### Results for crystals that contain magnesium: minimum direct gaps

We calculate minimum direct gaps for 9 crystals that contain magnesium with HSEsol, running VASP, and list the results below. The structures come from an earlier relaxation with PBEsol, a different method from the one used here. Mean atomic mass needs no calculation. The formula fixes it.

| crystal | minimum direct gap (eV) | mean atomic mass (u) |
|---|---|---|
| Sr2MgWO6 (I4/m) | 4.30 | 47.9 |
| SrMgHfTiO6 (F-43m) | 3.00 | 43.4 |
| Mg4Ta2O9 (P-3c1) | 5.83 | 40.2 |
| Mg2CrWO8 (Amm2) | 3.85 | 34.4 |
| MgGeN2 (R3m) | 1.40 | 31.2 |
| MgZnNF (P-6m2) | 1.00 | 30.7 |
| Mg2CrSeO8 (Amm2) | 3.82 | 25.6 |
| Mg3ZnO4 (C2/m) | 5.50 | 25.3 |
| Mg2SiGeO6 (Cc) | 5.51 | 24.5 |

Comparing the mean atomic mass with the minimum direct gap across the table reveals no clear pattern.